# Crystals that contain sulfur: densities of states near the Fermi level

This section collects densities of states near the Fermi level for 7 crystals that contain sulfur. The values are results of LDA+SOC calculations carried out with GPAW. These calculations start from structures that had previously been relaxed with PBE+D3(BJ). The mean atomic mass requires no calculation of the crystal. It is obtained from the formula alone.

| crystal | DOS within 0.2 eV of the Fermi level (states/eV per atom) | mean atomic mass (u) |
|---|---|---|
| ReWSe2S2 (P3m1) | 0.49 | 98.69 |
| ZrPtSe3S (P3m1) | 0.21 | 92.55 |
| WSnSe2S2 (P-6m2) | 0.30 | 87.44 |
| TiPtSe3S (P3m1) | 0.36 | 85.32 |
| ReMoSe2S2 (Cm) | 0.42 | 84.04 |
| TaMoSe2S2 (P3m1) | 0.41 | 83.16 |
| MoS2 (R-3m) | 0.32 | 53.36 |

In this table, the density of states near the Fermi level and the mean atomic mass show no clear relation to each other. At the upper end of the density of states near the Fermi level column stands ReWSe2S2 with 0.49 states/eV per atom. At the lower end stands ZrPtSe3S with 0.21 states/eV per atom.